Using the unnamed code with PBE, we computed the mean nearest-neighbour distance, density of states near the Fermi level and formation energy for a set of 17 crystals of space group C222, listed in the table that follows. One column, the mean atomic mass, is simply worked out from the formula rather than calculated.

```json
[
  {"crystal": "AuSn8Sb", "mean nearest-neighbour distance (Å)": 2.96, "DOS within 0.2 eV of the Fermi level (states/eV per atom)": 0.498, "formation energy (eV/atom)": 0.024, "mean atomic mass (u)": 126.8},
  {"crystal": "Cr2MoSn6", "mean nearest-neighbour distance (Å)": 2.92, "DOS within 0.2 eV of the Fermi level (states/eV per atom)": 0.737, "formation energy (eV/atom)": 0.329, "mean atomic mass (u)": 101.4},
  {"crystal": "In8AuSb", "mean nearest-neighbour distance (Å)": 2.92, "DOS within 0.2 eV of the Fermi level (states/eV per atom)": 0.478, "formation energy (eV/atom)": -0.047, "mean atomic mass (u)": 123.7},
  {"crystal": "AuPtSn8", "mean nearest-neighbour distance (Å)": 2.84, "DOS within 0.2 eV of the Fermi level (states/eV per atom)": 0.417, "formation energy (eV/atom)": -0.172, "mean atomic mass (u)": 134.2},
  {"crystal": "AuPdSn8", "mean nearest-neighbour distance (Å)": 2.84, "DOS within 0.2 eV of the Fermi level (states/eV per atom)": 0.418, "formation energy (eV/atom)": -0.152, "mean atomic mass (u)": 125.3},
  {"crystal": "ZnPtSn8", "mean nearest-neighbour distance (Å)": 2.84, "DOS within 0.2 eV of the Fermi level (states/eV per atom)": 0.481, "formation energy (eV/atom)": -0.096, "mean atomic mass (u)": 121.0},
  {"crystal": "CuAuSn8", "mean nearest-neighbour distance (Å)": 2.82, "DOS within 0.2 eV of the Fermi level (states/eV per atom)": 0.447, "formation energy (eV/atom)": -0.026, "mean atomic mass (u)": 121.0},
  {"crystal": "CuAgSn8", "mean nearest-neighbour distance (Å)": 2.82, "DOS within 0.2 eV of the Fermi level (states/eV per atom)": 0.444, "formation energy (eV/atom)": 0.026, "mean atomic mass (u)": 112.1},
  {"crystal": "CuPdSn8", "mean nearest-neighbour distance (Å)": 2.81, "DOS within 0.2 eV of the Fermi level (states/eV per atom)": 0.424, "formation energy (eV/atom)": -0.101, "mean atomic mass (u)": 112.0},
  {"crystal": "NiAuSn8", "mean nearest-neighbour distance (Å)": 2.76, "DOS within 0.2 eV of the Fermi level (states/eV per atom)": 0.424, "formation energy (eV/atom)": -0.088, "mean atomic mass (u)": 120.5},
  {"crystal": "CoAuSn8", "mean nearest-neighbour distance (Å)": 2.73, "DOS within 0.2 eV of the Fermi level (states/eV per atom)": 0.413, "formation energy (eV/atom)": -0.062, "mean atomic mass (u)": 120.6},
  {"crystal": "ZnFeSn8", "mean nearest-neighbour distance (Å)": 2.72, "DOS within 0.2 eV of the Fermi level (states/eV per atom)": 0.532, "formation energy (eV/atom)": 0.057, "mean atomic mass (u)": 107.1},
  {"crystal": "Ga8AuSb", "mean nearest-neighbour distance (Å)": 2.67, "DOS within 0.2 eV of the Fermi level (states/eV per atom)": 0.379, "formation energy (eV/atom)": -0.036, "mean atomic mass (u)": 87.7},
  {"crystal": "Ta2NbSi2Ge4", "mean nearest-neighbour distance (Å)": 2.63, "DOS within 0.2 eV of the Fermi level (states/eV per atom)": 0.397, "formation energy (eV/atom)": -0.326, "mean atomic mass (u)": 89.1},
  {"crystal": "TiMo2Si6", "mean nearest-neighbour distance (Å)": 2.53, "DOS within 0.2 eV of the Fermi level (states/eV per atom)": 0.382, "formation energy (eV/atom)": -0.504, "mean atomic mass (u)": 45.4},
  {"crystal": "Zr2Ni2IrRuSi4", "mean nearest-neighbour distance (Å)": 2.45, "DOS within 0.2 eV of the Fermi level (states/eV per atom)": 0.522, "formation energy (eV/atom)": -0.822, "mean atomic mass (u)": 70.5},
  {"crystal": "Zr2CoNi2RuSi4", "mean nearest-neighbour distance (Å)": 2.40, "DOS within 0.2 eV of the Fermi level (states/eV per atom)": 0.501, "formation energy (eV/atom)": -0.795, "mean atomic mass (u)": 57.2}
]
```

- Sorting the table by mean atomic mass shows that the mean nearest-neighbour distance mostly increases along with it, in the sense that a higher mean atomic mass tends to go with a larger mean nearest-neighbour distance.
- An exception to this trend shows up with CuAuSn8 and Cr2MoSn6. Although CuAuSn8 has the higher mean atomic mass of the two (121.0 u against 101.4 u), its mean nearest-neighbour distance is smaller, at 2.82 Å against 2.92 Å.
- We also see an exception in AuPtSn8 compared with In8AuSb. At 134.2 u, AuPtSn8 has a higher mean atomic mass than In8AuSb (123.7 u), but a smaller mean nearest-neighbour distance (2.84 Å against 2.92 Å).
- At the top of the range, the mean nearest-neighbour distance of AuSn8Sb is largest, at 2.96 Å. At the bottom sits Zr2CoNi2RuSi4, with 2.40 Å.